## Crystals of space group P2: minimum optical phonon frequency and longitudinal speed of sound

For 9 crystals of space group P2, the table gives minimum optical phonon frequency and longitudinal speed of sound. The values come from PET-OMAD-S calculations run in UPET.

```
crystal     min. optical phonon at Γ (cm⁻¹)  longitudinal speed of sound (km/s)
ZrTiTaSi6                               109                                6.73
TaVAl2O8                                134                                7.43
LiAlW2O8                                102                                5.64
MgZnW2O8                                 92                                5.49
TaAl2SbO8                               143                                7.20
ZrTaVSi6                                122                                6.92
CaZnW2O8                                 65                                4.69
TaAl2PO8                                180                                8.01
Ti3WSi5Ge3                              102                                6.61
```

Crystals with a higher minimum optical phonon frequency mostly have a higher longitudinal speed of sound as well. TaAl2SbO8 and TaVAl2O8 go against this: TaAl2SbO8 has the higher minimum optical phonon frequency of the two (143 cm⁻¹ against 134 cm⁻¹), yet its longitudinal speed of sound is lower, 7.20 km/s against 7.43 km/s. The highest longitudinal speed of sound in the table belongs to TaAl2PO8, at 8.01 km/s, and the lowest to CaZnW2O8, at 4.69 km/s. The mean longitudinal speed of sound is 7.26 km/s among the 5 crystals that contain tantalum and 5.61 km/s among the others.